Calculated values of the elastic constant C11 and effective hole mass for 8 crystals that contain zirconium are summarized below. The calculations used PBEsol as implemented in the unnamed plane-wave code.

\begin{tabular}{lrr}
\hline
crystal & C11 (GPa) & hole mass (mₑ) \\
\hline
ZrO2 (fluorite) & 550 & 0.699 \\
ZrHfGe2O8 (I-4m2) & 365 & 2.330 \\
ZrHf2N4 (R3m) & 356 & 0.619 \\
ZrMnIrGe (F-43m) & 340 & 0.245 \\
ZrCdN2 (P3m1) & 316 & 0.415 \\
ZrTiPb2O6 (P4mm) & 247 & 0.512 \\
ZrTiSnPbO6 (R3m) & 232 & 0.696 \\
La2ZrPbO6 (R-3) & 205 & 0.875 \\
\hline
\end{tabular}

For these crystals, knowing the effective hole mass says little about the elastic constant C11. A mean effective hole mass of 1.022 mₑ is found for the 5 crystals that contain oxygen, compared with 0.426 mₑ for the rest. Among these crystals, ZrHfGe2O8 has the largest effective hole mass, 2.330 mₑ, and ZrMnIrGe the smallest, 0.245 mₑ.